## Calculated effective hole mass and minimum direct gap of crystals that contain tin

The effective hole mass and minimum direct gap of 17 crystals that contain tin were computed with SCAN in VASP. The table collects the results. Before these calculations, the structures were relaxed with r2SCAN.

```
crystal              hole mass (mₑ)  minimum direct gap (eV)
GeSn3O8 (P312)                 4.29                    2.756
SnSiO4 (P-3m1)                 2.34                    2.351
Na2SnAs2 (Ibam)                0.46                    1.129
HfSn3O8 (Cmmm)                 0.99                    1.599
Mg2SnF6 (P-62m)                3.00                    4.634
Ge3Sn9O16 (C222)               1.30                    1.796
Sr3Hf2SnO9 (P4/mmm)            1.34                    4.036
TiSn3Se4S4 (Cm)                0.77                    0.423
Si2SnO6 (C222)                 1.95                    3.900
HfGe4SnO8 (P2/m)               1.34                    1.955
SnH5CI3N2 (Amm2)               0.13                    0.944
Si2GeSnO8 (Pmmm)               1.44                    3.092
HfSiSn2O8 (C2/m)               1.69                    3.072
Si4GeSn (P3m1)                 0.17                    0.582
SnP2H5CI3 (Amm2)               0.79                    1.521
Ti4PdPt3Sn4 (P-43m)            0.72                    0.922
HfZn4SnO8 (P2/m)               1.08                    2.196
```

Where the effective hole mass is larger, the minimum direct gap is usually larger too. An exception is SnSiO4. Its effective hole mass is larger than that of Sr3Hf2SnO9 (2.34 mₑ against 1.34 mₑ), but its minimum direct gap is smaller: 2.351 eV against 4.036 eV. The largest effective hole mass in the table is that of GeSn3O8, 4.29 mₑ. The smallest is that of SnH5CI3N2, 0.13 mₑ.